# A look at films that contain nickel through their net spin moment per atom and density of states near the Fermi level

Using FLEUR MaX-R8.1 and the PBEsol method, we computed the net spin moment per atom and density of states near the Fermi level for 9 films that contain nickel, and the table gathers them in one place. The crystal structures used here had been relaxed beforehand with a different method, PBE.

| crystal | crystal structure | film | net moment per atom (μB) | DOS within 0.2 eV of the Fermi level (states/eV per atom) |
|---|---|---|---|---|
| Al2CoNi(110) | P4/mmm | 6.1 Å | 0.00 | 0.6 |
| NiCu(11-20) | R-3m | 7.5 Å | 0.19 | 1.1 |
| Ni3Pd2(100) | C2/m | 7.4 Å | 0.61 | 1.8 |
| Ni3Pt(111) | Cu3Au type | 8.4 Å | 0.66 | 1.7 |
| Ni2Pt(100) | Immm | 4.0 Å | 0.70 | 1.9 |
| FeNi3(111) | Cu3Au type | 6.1 Å | 1.28 | 0.9 |
| FeNi(101) | P4/mmm | 10.3 Å | 1.68 | 0.9 |
| Fe2Ni(001) | I4/mmm | 5.5 Å | 2.13 | 1.1 |
| MnNi(110) | CsCl type | 8.3 Å | 2.18 | 0.6 |

The net spin moment per atom does not appear to follow the density of states near the Fermi level in any clear way for this set of crystals.